### How point defects in crystals that contain arsenic compare in defect formation energy and outward shift of the neighbours

Here are 15 point defects in crystals that contain arsenic with their defect formation energy and outward shift of the neighbours. Every value comes from a PBEsol calculation run in VASP.

```
crystal     crystal structure                                                                  defect  defect formation energy (eV)  mean outward shift of neighbours (Å)
Mg10InAs                 Amm2                       As-on-Mg antisite (site 3 of 7), cell of 36 atoms                          -0.7                                 -0.03
Ga5Sb2AsP2                 Cm                       As-on-Sb antisite (site 1 of 2), cell of 30 atoms                          -0.5                                 -0.13
AlGaAsP                  P3m1                                      P-on-As antisite, cell of 36 atoms                          -0.3                                 -0.06
GaB3SbAs3                Pmm2                        B-on-As antisite (site 2 of 3), cell of 32 atoms                           0.9                                 -0.31
Cs2SiAs2                 Ibam                                     As-on-Si antisite, cell of 30 atoms                           1.2                                  0.13
In4AsPN2                I-42m                                            As vacancy, cell of 31 atoms                           1.2                                 -0.23
BeCdSn2As4              I-42m                                            Be vacancy, cell of 31 atoms                           1.8                                 -0.23
ZnSnAs2                   R3m             Zn-on-As antisite (next to 1 Sn and 3 Zn), cell of 28 atoms                           1.8                                  0.03
Ga3InAsP3                P3m1              As-on-Ga antisite (next to 3 As and 1 P), cell of 32 atoms                           2.0                                  0.10
RbMg2AsSe               I-4m2     As vacancy, −1% biaxial strain in the (001) plane, cell of 24 atoms                           2.6                                  0.20
Al3SbAsP                   Cm                                            Sb vacancy, cell of 35 atoms                           3.1                                 -0.22
AlIn6As5P2                 Cm                              In vacancy (site 6 of 6), cell of 27 atoms                           3.3                                 -0.39
AlGaIn2As4                R3m                                            Al vacancy, cell of 31 atoms                           3.3                                 -0.26
Ga2AsP                    R3m                     Ga vacancy (next to 1 As and 3 P), cell of 31 atoms                           3.7                                 -0.19
CaHfAs2                  R-3m  Ca vacancy, −0.5% biaxial strain in the (0001) plane, cell of 27 atoms                           4.0                                 -0.05
```

No crystal in the table exceeds the outward shift of the neighbours of the As vacancy in RbMg2AsSe, at 0.20 Å, and none falls below that of the In vacancy in AlIn6As5P2, at -0.39 Å. There is no clear trend linking outward shift of the neighbours and defect formation energy among these crystals. Split the table in two. The 4 crystals that contain aluminium average -0.23 Å in outward shift of the neighbours, the others -0.06 Å.

These are neutral defects, and any atom added or removed is exchanged with its pure element.